Here we look at 11 crystals that contain nitrogen. For each one, the table gives the density, Young's modulus, elastic constant C13 and elastic constant C11, calculated with PET-OMAD-S using UPET.

```
crystal            density (g/cm³)  Young's modulus (GPa)  C13 (GPa)  C11 (GPa)
YAl2GaN4 (P-42m)               4.5                 130.15     139.15     208.21
YSc2N3 (P-3m1)                 5.0                 348.11      87.11     379.05
Ge3Sn3N8 (P-6)                 5.8                 126.11      26.95     130.74
LaAl2N3 (P-3m1)                5.9                 163.90     124.72     222.48
ScGaInN3 (P3m1)                6.8                 241.68      98.07     342.10
Nb3VC2N2 (R3m)                 7.7                 333.33     229.35     455.34
HfTi2N3 (P-3m1)                8.7                 385.87     185.23     439.82
TaNbCN (P4/mmm)               11.6                 397.68     136.73     509.64
TaW2MoN4 (P3m1)               12.2                 160.43     257.31     298.15
ZrHf2TaN4 (R-3m)              12.7                 345.24     201.08     428.06
Hf2Ta2CN3 (P-6m2)             14.3                 392.02     219.75     447.22
```

The elastic constant C11 spans a range from 130.74 GPa for Ge3Sn3N8 up to 509.64 GPa for TaNbCN. These are the lowest and highest values in the table. The Young's modulus and the elastic constant C11 tend to go together here. In most cases, a crystal whose Young's modulus is higher also has an elastic constant C11 that is higher, although there can be exceptions. We can see an exception when we compare YSc2N3 with Nb3VC2N2. YSc2N3 has the higher Young's modulus (348.11 GPa against 333.33 GPa), and yet its elastic constant C11 of 379.05 GPa is lower than the 455.34 GPa of Nb3VC2N2. The 3 crystals that contain carbon have a mean elastic constant C11 of 470.73 GPa, while the rest have a mean of 306.08 GPa.